## Calculated density of states near the Fermi level and surface energy for films with (0001) faces

Each row gives one of 7 films with (0001) faces, with the density of states near the Fermi level and surface energy calculated with PBEsol in VASP 6.6.1.

| crystal | crystal structure | film | DOS within 0.2 eV of the Fermi level (states/eV per atom) | surface energy (J/m²) |
|---|---|---|---|---|
| Li(0001) | R-3m | 5.0 Å | 0.5 | 0.53 |
| Ag(0001) | P6_3/mmc | 7.0 Å | 0.3 | 1.04 |
| Li2AgP(0001) | P6_3/mmc | 19.0 Å | 0.1 | 0.49 |
| InCu3O2(0001) | R-3m | 9.8 Å | 0.1 | 0.17 |
| Co(0001) | P6_3/mmc | 9.9 Å | 0.9 | 2.48 |
| Ir3W(0001) | P6_3/mmc | 11.0 Å | 0.7 | 2.95 |
| Ni(0001) | hcp | 22.1 Å | 2.0 | 2.21 |

A higher surface energy mostly goes with a higher density of states near the Fermi level. Ir3W(0001) runs against this: its surface energy is higher than that of Ni(0001) (2.95 J/m² against 2.21 J/m²), yet its density of states near the Fermi level is lower (0.7 states/eV per atom against 2.0 states/eV per atom).